Data on bulk modulus and density for crystals of four elements

Using MACE 0.3.16 at the MACE-MPA-0 level, we calculated the bulk modulus and density of 9 crystals of four elements. The table summarizes the results.

```
crystal     structure  bulk modulus (GPa)  density (g/cm³)
Li2ScTaRh4       R-3m               141.8              9.2
LaTaGe2O8       I-4m2               170.0              6.3
InNi2AgSb        P3m1                90.6              8.7
NaSrSn2O6        Cmmm               104.9              5.5
AlCoCuRu        F-43m               178.2              8.2
Ga2InB2Sb5        R3m                54.0              5.6
HfTiNb2O8        C222               135.4              5.7
Na4Mg2Se3S       Fmm2                25.5              2.4
Ta2W2Si7Ge         Pm               232.1              9.8
```

A higher density mostly goes with a higher bulk modulus. The trend does not hold for Li2ScTaRh4 and AlCoCuRu. Although the density of Li2ScTaRh4 is higher (9.2 g/cm³ versus 8.2 g/cm³), its bulk modulus, 141.8 GPa, is lower than that of AlCoCuRu, 178.2 GPa. The comparison of InNi2AgSb with LaTaGe2O8 shows the same kind of deviation, as InNi2AgSb has a higher density, 8.7 g/cm³ compared with 6.3 g/cm³, and nevertheless a lower bulk modulus, 90.6 GPa compared with 170.0 GPa. For the 3 crystals that contain tantalum, the bulk modulus averages 181.3 GPa, compared with 98.1 GPa for the rest. The bulk modulus spans from 25.5 GPa for Na4Mg2Se3S to 232.1 GPa for Ta2W2Si7Ge.